I computed the transverse speed of sound, elastic constant C12 and mean nearest-neighbour distance for 12 crystals that contain tantalum with SevenNet-0, using SevenNet 0.13.0, and collect the results in the following table.

```
crystal,structure,transverse speed of sound (km/s),C12 (GPa),mean nearest-neighbour distance (Å)
LiTaSe2,P6_3/mmc,1.8,66.4,2.65
TaAl,P4/mmm,1.8,172.7,2.86
TaFe2,cubic Laves,2.0,127.7,2.54
TaCo2Ni,R-3m,2.1,227.4,2.49
Ta6CN2,P312,2.3,221.6,2.17
Ta2SeC,P-6m2,2.5,201.4,2.40
TaV2Co6Ni3,R-3m,2.5,206.8,2.46
Ta2NbN3,P3,2.6,245.3,2.10
TaNb5C6,P-62m,3.1,278.9,2.24
Ba2TiTaO6,P4/mmm,3.4,104.5,2.19
Ta3Nb2N5,P-6m2,3.6,218.8,2.23
TaAl4C4,P-3m1,4.0,156.3,2.03
```

Crystals with a larger mean nearest-neighbour distance mostly have a lower transverse speed of sound. One counterexample is TaNb5C6 compared with Ta6CN2. Its mean nearest-neighbour distance is larger (2.24 Å versus 2.17 Å), while its transverse speed of sound is higher (3.1 km/s versus 2.3 km/s). For Ta6CN2 the mean nearest-neighbour distance is 2.17 Å, for Ba2TiTaO6 it is 2.19 Å, nearly the same value. The transverse speed of sound, in contrast, is 2.3 km/s for Ta6CN2 and 3.4 km/s for Ba2TiTaO6.